Crystals that contain titanium, elastic constant C44, elastic constant C33, bulk modulus and transverse speed of sound

We ran MACE-MPA-0 calculations in MACE 0.3.16 for 15 crystals that contain titanium. The table gives the resulting elastic constant C44, elastic constant C33, bulk modulus and transverse speed of sound for each of them.

```
crystal	structure	C44 (GPa)	C33 (GPa)	bulk modulus (GPa)	transverse speed of sound (km/s)
Zr2TiNb2N5	R-3m	157.4	372	284	3.9
HfTi2Ta2N5	R3m	146.7	381	278	2.9
Ti2NbN3	I4/mmm	91.4	519	268	4.6
TiVC	P4/nmm	130.2	386	238	5.1
TiCo6Mo	P-6m2	69.7	348	197	3.2
Ti5SiC6	P31m	121.7	300	175	4.6
TiTaSiC	R3m	54.0	191	166	2.7
TiZnN2	I-42d	88.3	220	150	3.4
TiCo2PdSi8	P4/mmm	73.5	211	142	3.2
Sr2HfTiO6	P4mm	76.2	180	135	3.6
TiVAs	P4/nmm	34.1	174	127	2.8
TiGa	P4/mmm	110.9	184	122	3.4
CaTiTeO2	P4/mmm	3.7	105	78	2.5
SrTiRu2Si2	P4mm	12.0	60	70	2.3
TiMnSbAs	P3m1	83.8	91	67	2.7
```

In most cases, the crystal with the higher bulk modulus also has the higher elastic constant C33. This does not hold for Zr2TiNb2N5 and Ti2NbN3. The bulk modulus of Zr2TiNb2N5 is higher (284 GPa against 268 GPa), but its elastic constant C33 of 372 GPa is lower than the 519 GPa of Ti2NbN3.